Comparison of mean nearest-neighbour distance, formation energy, transverse speed of sound and elastic constant C11 across crystals that contain oxygen

The table below lists the mean nearest-neighbour distance, formation energy, transverse speed of sound and elastic constant C11 of 9 crystals that contain oxygen, as calculated with SevenNet-l3i5 in SevenNet 0.13.0.

| crystal | structure | mean nearest-neighbour distance (Å) | formation energy (eV/atom) | transverse speed of sound (km/s) | C11 (GPa) |
|---|---|---|---|---|---|
| LaYAl2O6 | P4/mmm | 2.04 | -3.2472 | 4.428 | 316.42 |
| Ba3Ti2TaO9 | P4/mmm | 2.17 | -3.0456 | 3.543 | 278.67 |
| Hf2SiGeO8 | I-4 | 1.80 | -2.8495 | 3.370 | 385.81 |
| Na2TaNbO6 | P4/m | 2.11 | -2.5257 | 4.179 | 203.25 |
| ScZn4InO7 | P6_3/mmc | 2.01 | -1.8272 | 2.976 | 208.94 |
| BaRuO3 | cubic perovskite | 2.20 | -1.7085 | 3.084 | 247.47 |
| SnO2 | P3_221 | 1.97 | -1.3208 | 1.225 | 22.04 |
| Ba3CdP2O | P4/mmm | 2.58 | -1.2403 | 1.733 | 45.65 |
| GaInCu2O4 | P-3m1 | 1.92 | -1.1964 | 2.661 | 176.16 |

The transverse speed of sound and the formation energy are seen to move in opposite directions in most cases, so that crystals with a higher transverse speed of sound tend to show a lower formation energy. Exceptions do occur. For GaInCu2O4, a transverse speed of sound of 2.661 km/s is found together with a formation energy of -1.1964 eV/atom, and for SnO2, a transverse speed of sound of 1.225 km/s together with a formation energy of -1.3208 eV/atom. Thus GaInCu2O4 has the higher transverse speed of sound, but its formation energy is higher. Of the crystals listed, LaYAl2O6 has the highest transverse speed of sound (4.428 km/s), while SnO2 has the lowest transverse speed of sound (1.225 km/s).